### Sheets that contain tellurium and their layer spacing, energy above the bulk and mean nearest-neighbour distance

Each of the 9 sheets that contain tellurium below appears with its layer spacing, energy above the bulk and mean nearest-neighbour distance, computed with SevenNet-0+D3(BJ) in SevenNet.

```
crystal,form,layer spacing (Å),energy above the bulk (J/m²),mean nearest-neighbour distance (Å)
Bi2Te3,3 layers,10.17,0.4,3.0962
Sb2Te2Se,2 layers,10.14,0.5,2.9539
BiSbTe3,3 layers,10.11,0.4,3.0570
Sb2Te3,2 layers,10.08,0.4,3.0285
Bi2Sb2Te5Se,3 layers,10.07,0.4,3.0245
Sb4Te2Se3S,2 layers,9.72,0.4,2.8638
GaInTe2,3 layers,8.52,0.3,2.6975
MoTeS,2 layers,6.84,0.5,2.5099
BiTeCl,4 layers,6.33,0.3,2.9928
```

Of all entries, Bi2Te3 has the largest mean nearest-neighbour distance (3.0962 Å) and MoTeS the smallest (2.5099 Å). Crystals with a larger mean nearest-neighbour distance mostly have a larger layer spacing as well. Compared with Sb2Te2Se, Sb2Te3 has the larger mean nearest-neighbour distance (3.0285 Å against 2.9539 Å), but its layer spacing, 10.08 Å, is smaller than the 10.14 Å of Sb2Te2Se. A further exception is found for BiTeCl and Sb4Te2Se3S: BiTeCl has the larger mean nearest-neighbour distance (2.9928 Å against 2.8638 Å), yet its layer spacing is smaller, at 6.33 Å compared with 9.72 Å for Sb4Te2Se3S.